**Crystals that contain silicon and their calculated lattice thermal conductivity at 300 K and estimated Vickers hardness**

Calculations with r2SCAN in VASP supply the lattice thermal conductivity at 300 K and estimated Vickers hardness of 9 crystals that contain silicon, and these values make up the table below.

```
crystal    structure  lattice thermal conductivity at 300 K (W/(m K))  estimated Vickers hardness (GPa)
SiC           P6_3mc                                            403.4                                31
Si7C           I-42m                                             97.0                                13
Si7Ge           Amm2                                             74.2                                10
Si7Ge          I-42m                                             61.6                                10
Si5Ge           P3m1                                             73.9                                10
SiGe     zinc blende                                            135.6                                10
Si7Sn          I-42m                                             42.5                                 9
Si7Sn           Amm2                                             50.3                                 9
Si5Sn           P3m1                                             48.9                                 9
```

On the whole, crystals with a higher lattice thermal conductivity at 300 K also have a higher estimated Vickers hardness. The tendency does not hold in every case. Compare SiGe and Si7C: the former has the higher lattice thermal conductivity at 300 K (135.6 W/(m K) against 97.0 W/(m K)), but its estimated Vickers hardness is lower (10 GPa against 13 GPa). Among these crystals, SiC has the highest lattice thermal conductivity at 300 K and Si7Sn (I-42m) the lowest.